## Calculated effective hole mass and formation energy of crystals that contain tellurium

Listed here are 9 crystals that contain tellurium together with their effective hole mass and formation energy, as calculated in the unnamed code at the r2SCAN+D3(BJ) level. The mean atomic mass given for each crystal follows from its formula alone.

```
crystal,structure,hole mass (mₑ),mean atomic mass (u),formation energy (eV/atom)
Bi4Sb2Te9,C2/m,0.183,148.5,-0.22
Bi4Te3S3,P2/m,0.227,131.5,-0.34
Lu4TeSeC2,R3m,0.607,116.3,-0.74
TiGeTe6,C2/m,0.397,110.8,-0.34
Cd5Te2Se2S,R3m,0.253,100.7,-0.64
GaInTeSe,P-6m2,0.211,97.8,-0.54
AlGaCu2Te4,I-4,0.254,91.8,-0.35
Mo5Te2Se8,Cm,1.026,91.1,-0.65
Sr5TeSe4,I4/m,0.452,88.2,-2.32
```

There is a broad tendency for the formation energy to fall as the effective hole mass rises, with some exceptions. The tendency does not hold for TiGeTe6 and GaInTeSe. Although TiGeTe6 has a larger effective hole mass (0.397 mₑ, against 0.211 mₑ for GaInTeSe), its formation energy of -0.34 eV/atom is higher than the -0.54 eV/atom of GaInTeSe. The effective hole mass is largest for Mo5Te2Se8, at 1.026 mₑ, and smallest for Bi4Sb2Te9, at 0.183 mₑ.